Maximum gap near the Fermi level and maximum shift of a host atom calculated for point defects in crystals that contain silicon

The following table gives the maximum gap near the Fermi level and maximum shift of a host atom of 8 point defects in crystals that contain silicon, as calculated in VASP with PBEsol.

```
crystal    crystal structure                                               defect  max. gap near the Fermi level (eV)  max. shift of a host atom (Å)
ScInSi2O7                 C2            O vacancy (site 1 of 4), cell of 32 atoms                                 3.0                           0.63
Si3SnO8                   C2           Si vacancy (site 1 of 2), cell of 23 atoms                                 2.1                           0.58
SiC                      R3m           Si vacancy (site 4 of 5), cell of 39 atoms                                 0.8                           0.32
Al2SiO5                 Pnma  O vacancy (next to 1 Al and 1 Si), cell of 31 atoms                                 4.5                           0.29
Si4SnC5                  I-4  C vacancy (next to 3 Si and 1 Sn), cell of 29 atoms                                 1.1                           0.28
Si3Ge3N8                  P3           Ge vacancy (site 1 of 2), cell of 27 atoms                                 2.6                           0.28
ZnCoSiO4                Imma                  Co-on-Si antisite, cell of 28 atoms                                 0.3                           0.14
SiO2                  Pna2_1                     H interstitial, cell of 25 atoms                                 3.5                           0.03
```

The largest maximum gap near the Fermi level in the table belongs to the O vacancy in Al2SiO5 (4.5 eV), and the smallest belongs to the Co-on-Si antisite in ZnCoSiO4 (0.3 eV). There is no clear connection between the maximum gap near the Fermi level and the maximum shift of a host atom of these crystals.